Using VASP 6.6.1 with r2SCAN, we calculated the defect formation energy, outward shift of the neighbours, gap between filled and empty levels and maximum shift of a host atom of 14 point defects in crystals that contain oxygen, and the results are collected in the table.

```
crystal    crystal structure                                               defect  defect formation energy (eV)  mean outward shift of neighbours (Å)  gap between filled and empty levels (eV)  max. shift of a host atom (Å)
Ba2ZrSnO6              Fm-3m                  Sn-on-Zr antisite, cell of 40 atoms                         5.955                                −0.018                                       3.6                            0.0
SrSiO3      cubic perovskite                          O vacancy, cell of 39 atoms                         6.345                                 0.041                                       1.6                            0.0
In2CdO4               spinel                         Cd vacancy, cell of 27 atoms                         6.162                                 0.114                                       0.3                            0.1
LaAlO3                I4/mcm                         Al vacancy, cell of 39 atoms                        13.286                                 0.118                                       0.0                            0.2
ScAl3O6                   Cm  O vacancy (next to 1 Al and 2 Sc), cell of 29 atoms                         6.897                                −0.113                                       1.6                            0.2
TiO2                P6_3/mmc            O vacancy (site 2 of 2), cell of 35 atoms                         1.385                                −0.188                                       1.1                            0.2
Al4GeO8                 C2/m           Al vacancy (4-fold site), cell of 25 atoms                        12.769                                 0.149                                       0.6                            0.3
ZrHf3O8                 Amm2           Hf vacancy (site 1 of 2), cell of 23 atoms                        17.164                                 0.035                                       1.0                            0.3
YV2InO8                  I-4            V vacancy (site 2 of 2), cell of 23 atoms                        15.942                                 0.254                                       0.0                            0.3
SnO2                  P3_221                          O vacancy, cell of 26 atoms                         0.150                                −0.257                                       2.5                            0.4
GaPbBO4                 Pnma                         Ga vacancy, cell of 27 atoms                        10.115                                 0.090                                       0.0                            0.4
Si3SnO8                 Cmmm  O vacancy (next to 2 Si and 1 Sn), cell of 23 atoms                         5.120                                −0.087                                       3.3                            0.5
Hf2SiSnO8               Cmm2            O vacancy (site 2 of 4), cell of 23 atoms                         5.189                                −0.108                                       3.0                            0.6
Hf2GeSnO8               Pmmm            O vacancy (site 1 of 6), cell of 23 atoms                         4.538                                −0.141                                       2.4                            0.7
```

Sorting by defect formation energy shows a tendency: the higher the defect formation energy, the larger the outward shift of the neighbours, with some departures. The O vacancy in ScAl3O6 and the Sn-on-Zr antisite in Ba2ZrSnO6 run against this tendency: the O vacancy in ScAl3O6 has the higher defect formation energy of the two (6.897 eV against 5.955 eV), yet its outward shift of the neighbours is smaller (−0.113 Å against −0.018 Å). At 17.164 eV, the defect formation energy of the Hf vacancy in ZrHf3O8 is the highest listed. The O vacancy in SnO2 sits at the other end with 0.150 eV. Of the entries, 5 contain tin. Their mean defect formation energy is 4.190 eV, against 10.007 eV for the remainder.

Energies refer to neutral defects and to atoms exchanged with the pure elements.